The 8 crystals that contain potassium in the table below were treated with G0W0@PBE in ABINIT, and their calculated band gaps are listed. The structures were not relaxed in this step but had already been optimised with r2SCAN. The column for mean atomic mass requires no calculation, since it is fixed by the formula of each crystal.

```
crystal         structure  band gap (eV)  mean atomic mass (u)
KSnAs              P6_3mc           0.55                  77.6
KSnI3    cubic perovskite           0.84                 107.7
K3Sb                Fm-3m           1.41                  59.8
KMgAs              P4/nmm           1.63                  46.1
KMgSb              P4/nmm           1.82                  61.7
K2Te         antifluorite           3.70                  68.6
K2Se         antifluorite           3.73                  52.4
KCl             CsCl type           7.84                  37.3
```

The mean atomic mass broadly decreases as the band gap increases across the table. This tendency is not without exceptions. K2Te has a larger band gap than K3Sb (3.70 eV against 1.41 eV), yet its mean atomic mass is higher (68.6 u against 59.8 u). The largest band gap in the table is that of KCl (7.84 eV), and the smallest is that of KSnAs (0.55 eV).